**Band gaps of crystals that contain calcium**

This entry collects band gaps of 10 crystals that contain calcium. We calculated everything with optB88-vdW, using VASP 6.6.1. Structures come from an earlier relaxation with PBEsol. The mean atomic mass is not a calculated result. It follows directly from the formula.

```
crystal                    band gap (eV)  mean atomic mass (u)
SrCaPb2O6 (P4/mmm)                  0.00                    64
Ca2LaNbO6 (Fm-3m)                   3.00                    41
SrCaZr2O6 (P4/mmm)                  3.43                    41
Ca2ZrSnO6 (I4/m)                    4.27                    39
CaRuO3 (cubic perovskite)           0.00                    38
CaTi2SnO6 (Pmm2)                    1.82                    35
SrCa3O4 (C2/m)                      3.55                    34
SrCaTi2O6 (P4/mmm)                  1.89                    32
Ca3AlN3 (P4/mmm)                    0.00                    27
Ca3BN3 (P4/mmm)                     0.59                    25
```

We see no clear connection between band gap and mean atomic mass for these crystals.